### Table of work function, mean nearest-neighbour distance, surface energy and maximum atomic spin moment for films with (111) faces

The table lists the work function, mean nearest-neighbour distance, surface energy and maximum atomic spin moment of 7 films with (111) faces, calculated with PBEsol in Quantum ESPRESSO.

| crystal | crystal structure | film | work function (eV) | mean nearest-neighbour distance (Å) | surface energy (J/m²) | max. spin moment of an atom (μB) |
|---|---|---|---|---|---|---|
| Fe3Ge(111) | Cu3Au type | 6.2 Å | 4.9 | 2.4901 | 1.834 | 2.3 |
| FeCo3(111) | Cu3Au type | 6.0 Å | 5.2 | 2.4421 | 2.537 | 2.7 |
| Mn3Ge(111) | Cu3Au type | 10.4 Å | 4.7 | 2.4764 | 2.110 | 2.0 |
| CuRu3(111) | Cu3Au type | 8.6 Å | 5.2 | 2.5599 | 2.179 | 0.4 |
| MnNi3(111) | Cu3Au type | 6.1 Å | 5.0 | 2.4513 | 2.453 | 3.4 |
| Co(111) | fcc | 12.0 Å | 5.2 | 2.4100 | 2.454 | 1.8 |
| Fe(111) | bcc | 5.6 Å | 4.1 | 2.3596 | 3.229 | 2.8 |

Where the surface energy is higher, the mean nearest-neighbour distance is mostly smaller. FeCo3(111) and Co(111) run against the tendency. FeCo3(111) has the higher surface energy, 2.537 J/m² against 2.454 J/m², yet the larger mean nearest-neighbour distance, 2.4421 Å against 2.4100 Å. The mean nearest-neighbour distance ranges from 2.3596 Å for Fe(111) to 2.5599 Å for CuRu3(111).